Calculated minimum direct gap and surface energy for films that contain oxygen

For 8 films that contain oxygen, the minimum direct gap and surface energy were calculated with PBEsol in the unnamed code and collected in the table below.

```
crystal,crystal structure,film,minimum direct gap (eV),surface energy (J/m²)
SnO2(101),rutile,8.0 Å,0.808,1.58
SrSnO3(001),Pnma,8.6 Å,1.332,1.26
Mg2ZnCdO4(11-20),P3m1,6.7 Å,1.631,1.06
Li3AlGa2O6(010),Cm,4.6 Å,2.555,0.90
GaHO2(010),Pnma,5.9 Å,2.971,1.12
La2ScInO6(010),P2_1/c,5.7 Å,2.980,1.13
ThZrTiO6(010),Cm,3.9 Å,3.722,0.85
RbReO4(001),I4_1/a,9.7 Å,4.338,0.14
```

Crystals with a higher surface energy tended to have a smaller minimum direct gap. Not every crystal followed this tendency. La2ScInO6(010), with a surface energy of 1.13 J/m², had a higher surface energy than Mg2ZnCdO4(11-20) (1.06 J/m²), yet its minimum direct gap of 2.980 eV was larger than the 1.631 eV of Mg2ZnCdO4(11-20). The minimum direct gap ranged from 0.808 eV for SnO2(101) to 4.338 eV for RbReO4(001).